## Calculated band gaps of crystals of space group Pmmn that contain sulfur

We report the band gaps of 10 crystals of space group Pmmn that contain sulfur, calculated at the PBEsol level with GPAW 26.7.0. The mean atomic mass is not a calculated quantity but follows directly from the chemical formula.

| crystal | band gap (eV) | mean atomic mass (u) |
|---|---|---|
| Ta2S5 | 0.2 | 74.6 |
| NaBiS2 | 1.0 | 74.0 |
| HfSnS4 | 0.8 | 70.9 |
| Fe2PbS2O | 0.0 | 66.5 |
| ZrHfS4 | 0.7 | 66.3 |
| HfTiS4 | 0.4 | 59.1 |
| BaFe2S2O | 0.0 | 54.9 |
| V2SeS | 0.0 | 53.2 |
| SrFe2S2O | 0.0 | 46.6 |
| CaFe2S2O | 0.0 | 38.6 |

A larger band gap is, for the most part, accompanied by a higher mean atomic mass. One exception is HfSnS4 relative to Ta2S5. The band gap is 0.8 eV for HfSnS4 and 0.2 eV for Ta2S5, but the mean atomic mass of HfSnS4, 70.9 u, is lower than the 74.6 u of Ta2S5. The 4 crystals that contain oxygen have a mean band gap of 0.0 eV, compared with 0.5 eV for the remainder.